Crystals that contain aluminium and their calculated density, mean nearest-neighbour distance and band gap

For 19 crystals that contain aluminium, the density, mean nearest-neighbour distance and band gap given here were obtained from r2SCAN calculations carried out with the unnamed plane-wave code. The column of mean atomic masses is taken from the formulas and does not come from the calculations.

```
crystal,structure,density (g/cm³),mean nearest-neighbour distance (Å),band gap (eV),mean atomic mass (u)
MgAl2O4,R3m,3.598,1.862,5.5,20
Al2O3,Cmc2_1,2.577,1.723,5.0,20
Al2O3,C2/m,3.616,1.786,5.6,20
Li3AlGa2O6,Cm,3.737,1.792,1.8,24
AlP,rock salt,2.994,2.524,0.0,29
AlP,NiAs type,3.010,2.520,0.0,29
BaTiAl2O6,R32,5.161,1.919,1.9,34
Al6SbAsP4,C222,3.002,2.414,1.5,40
Ti2AlAuO6,P4/mmm,6.281,2.023,0.0,42
Al4CuMo,I4/mmm,4.229,2.581,0.0,45
ZrAl2PbO6,R32,7.114,1.973,2.4,45
AlGa,Cmcm,4.414,2.682,0.0,48
AlNiCu,Imma,6.734,2.460,0.0,50
Al4CoNiRu2,I4/mmm,7.120,2.526,0.0,53
Al2Ge3,Fmmm,5.154,2.737,0.0,54
Al4SbAs3,Pm-3m,4.803,2.698,0.0,57
Al2SbAs,P4/mmm,4.957,2.757,0.0,63
AlCuPd2,I4/mmm,9.278,2.619,0.0,76
AlAu,P4/nmm,11.094,2.568,0.0,112
```

There is a general tendency for the density to be higher in crystals whose mean atomic mass is higher. This is not without exceptions. Al4SbAs3, whose mean atomic mass of 57 u is higher than that of ZrAl2PbO6 (45 u), has a density of 4.803 g/cm³, which is lower than the 7.114 g/cm³ of ZrAl2PbO6. Although its atoms are heavier, Al4SbAs3 is the less dense of the two because they take up more room, with a volume per atom of 19.64 Å³ against 10.47 Å³ for ZrAl2PbO6. Density is the mean atomic mass divided by the volume per atom, so the larger volume accounts for the result. Among the 3 crystals that contain phosphorus, the density averages 3.002 g/cm³, whereas the others give a mean of 5.617 g/cm³.